## Crystals of space group Fm-3m that contain oxygen: lattice parameter a and band gap on the k-point mesh

Values of lattice parameter a and band gap on the k-point mesh for 18 crystals of space group Fm-3m that contain oxygen. They were calculated in VASP 6.6.1 with PBE+U. A gap below 0.1 eV counts as zero.

```json
[
  {"crystal": "Ba2CrIrO6", "a (Å)": 8.072, "gap on the k-point mesh (eV)": 0.00},
  {"crystal": "CaMn6O8", "a (Å)": 9.668, "gap on the k-point mesh (eV)": 0.00},
  {"crystal": "MgFe6O8", "a (Å)": 9.412, "gap on the k-point mesh (eV)": 0.00},
  {"crystal": "Ba2GdReO6", "a (Å)": 8.516, "gap on the k-point mesh (eV)": 0.00},
  {"crystal": "Ba2CrSeO6", "a (Å)": 8.075, "gap on the k-point mesh (eV)": 0.00},
  {"crystal": "Cr3PbO4F6", "a (Å)": 10.509, "gap on the k-point mesh (eV)": 0.00},
  {"crystal": "MnCd2WO6", "a (Å)": 7.998, "gap on the k-point mesh (eV)": 0.00},
  {"crystal": "Eu2MgMoO6", "a (Å)": 7.967, "gap on the k-point mesh (eV)": 0.84},
  {"crystal": "Ba2VWO6", "a (Å)": 8.239, "gap on the k-point mesh (eV)": 1.20},
  {"crystal": "Sr2TiMnO6", "a (Å)": 7.786, "gap on the k-point mesh (eV)": 1.50},
  {"crystal": "Ba2ScVO6", "a (Å)": 8.124, "gap on the k-point mesh (eV)": 1.52},
  {"crystal": "Ba2ErVO6", "a (Å)": 8.294, "gap on the k-point mesh (eV)": 1.66},
  {"crystal": "Ba2CoMoO6", "a (Å)": 8.159, "gap on the k-point mesh (eV)": 2.01},
  {"crystal": "Eu2LuTaO6", "a (Å)": 8.307, "gap on the k-point mesh (eV)": 2.19},
  {"crystal": "TaFePb2O6", "a (Å)": 8.070, "gap on the k-point mesh (eV)": 2.53},
  {"crystal": "Ca2NiMoO6", "a (Å)": 7.823, "gap on the k-point mesh (eV)": 2.63},
  {"crystal": "Ba2MnWO6", "a (Å)": 8.317, "gap on the k-point mesh (eV)": 2.86},
  {"crystal": "Sr2GdSbO6", "a (Å)": 8.463, "gap on the k-point mesh (eV)": 3.35}
]
```

In this table, band gap on the k-point mesh and lattice parameter a show no clear relation. Lattice parameter a ranges from 7.786 Å for Sr2TiMnO6 to 10.509 Å for Cr3PbO4F6.

Whether each crystal can be made is not shown by calculations like these. Some may exist only on paper.